Table of minimum direct gaps for crystals of two elements

The table lists the minimum direct gaps of 10 crystals of two elements, as calculated with MVS in VASP. Structures relaxed beforehand with r2SCAN were used. Mean atomic masses are taken from the chemical formula and are not results of the calculations.

```
crystal             mean atomic mass (u)  minimum direct gap (eV)
MgTe (wurtzite)                     76.0                    4.060
HfO2 (P4_2/nmc)                     70.2                    5.667
MgO (rock salt)                     20.2                    5.980
LiO (P6_3/mmc)                      11.5                    2.823
ZnS (P6_3mc)                        48.7                    3.401
MgTe (rock salt)                    76.0                    3.358
MgTe (zinc blende)                  76.0                    3.984
MgTe (NiAs type)                    76.0                    3.555
Al2O3 (Cmc2_1)                      20.4                    5.416
Al2O3 (R-3c)                        20.4                    7.479
```

The minimum direct gap and the mean atomic mass do not appear to be related in any clear way here. The largest minimum direct gap in the table is found for Al2O3 (R-3c) (7.479 eV), the smallest for LiO (2.823 eV).